The values of density and minimum direct gap in this table are calculated, not measured. They come from PBE runs in VASP 6.6.1 for 10 crystals of four elements.

```
crystal,structure,density (g/cm³),minimum direct gap (eV)
Li2TaVO6,R-3,5.61,1.54
Zn2Hg2SnS5,Imm2,5.41,1.24
NaLaZr2O6,I-42m,5.30,3.75
Cd2PbSeS2,P3m1,5.21,1.37
La3YCl4O4,I4mm,5.11,4.20
SrCaZr2O6,Cmmm,4.86,3.36
NaLaSn2O6,C2/m,4.53,2.40
K2MgPbO4,F-43m,3.28,1.20
K2YAuCl6,Fm-3m,3.12,2.51
K2Li3GaO4,P2_1/c,3.02,3.45
```

Li2TaVO6 has the highest density in the table, at 5.61 g/cm³. K2Li3GaO4 has the lowest, at 3.02 g/cm³. No clear link between density and minimum direct gap appears here.

Split the table into the 3 crystals that contain potassium and the rest. The mean density is 3.14 g/cm³ for the first group and 5.15 g/cm³ for the second. A similar density does not mean a similar minimum direct gap. Cd2PbSeS2 has 5.21 g/cm³ and 1.37 eV, while La3YCl4O4 has 5.11 g/cm³ and 4.20 eV.